The table below lists the substitution energy, distance to the site's neighbours and change in volume per atom of 19 niobium-doped crystals, as calculated with PET-OMat-S in UPET.

| crystal | crystal structure | defect | substitution energy (eV) | mean distance to neighbours (Å) | change in volume (%) |
|---|---|---|---|---|---|
| Ba2ZrHfO6 | P4/mmm | Nb-doped, cell of 40 atoms | 2.90 | 2.05 | -0.478 |
| MoP2 | P6_3/mmc | Nb-doped, cell of 24 atoms | -0.27 | 2.47 | 0.629 |
| HfO2 | P2_1/c | Nb-doped, cell of 24 atoms | 3.76 | 2.14 | -0.206 |
| ZrTiN2 | R-3m | Nb-doped, cell of 28 atoms | 1.43 | 2.28 | -0.709 |
| Zr3TiO8 | I-42m | Nb-doped, cell of 48 atoms | 3.04 | 2.15 | -0.912 |
| Ta2V3Mn | R-3m | Nb-doped, cell of 24 atoms | 0.74 | 2.57 | 1.606 |
| CuInS2 | I-42d | Nb-doped, cell of 32 atoms | 0.59 | 2.42 | -0.567 |
| TaCo2 | cubic Laves | Nb-doped, cell of 24 atoms | 0.21 | 2.82 | 0.005 |
| Zr3HfN4 | Cmmm | Nb-doped, cell of 32 atoms | 1.67 | 2.31 | -0.326 |
| W2MoSi6 | Fmmm | Nb-doped, cell of 27 atoms | -0.40 | 2.65 | 0.878 |
| TiTa3C4 | Pm-3m | Nb-doped, cell of 32 atoms | 0.99 | 2.27 | 0.575 |
| TaWMo | I4mm | Nb-doped, cell of 27 atoms | 0.20 | 2.98 | 0.030 |
| ZrHf2SnO8 | Pmmm | Nb-doped, cell of 24 atoms | 3.49 | 2.06 | -0.411 |
| WMoN2 | Pmc2_1 | Nb-doped, cell of 32 atoms | -0.89 | 2.24 | 0.585 |
| Zr3SiO8 | Cmmm | Nb-doped, cell of 24 atoms | 2.87 | 2.09 | -0.592 |
| ZrP2 | Pnma | Nb-doped, cell of 24 atoms | 1.38 | 2.68 | -1.340 |
| TiTaSi4 | F222 | Nb-doped, cell of 36 atoms | 0.00 | 2.87 | 0.383 |
| TiAu | P4/nmm | Nb-doped, cell of 32 atoms | 0.53 | 3.02 | 0.344 |
| Hf2SiGeO8 | I-4 | Nb-doped, cell of 24 atoms | 4.02 | 2.19 | -0.475 |

The extremes of the substitution energy in this set are Nb-doped Hf2SiGeO8, at 4.02 eV, and Nb-doped WMoN2, at -0.89 eV, the former being the highest and the latter the lowest. As a rule, those crystals whose distance to the site's neighbours is larger have a substitution energy that is lower.

Not every pair follows the trend. Nb-doped ZrP2, whose distance to the site's neighbours is larger than that of Nb-doped WMoN2 (2.68 Å versus 2.24 Å), has a substitution energy of 1.38 eV, which is higher than the -0.89 eV found for Nb-doped WMoN2. Averaged over the 6 crystals that contain oxygen, the substitution energy is 3.35 eV. For the remaining crystals the average is 0.48 eV.

Only neutral defects are treated, and the energies assume that atoms are exchanged with the pure elements.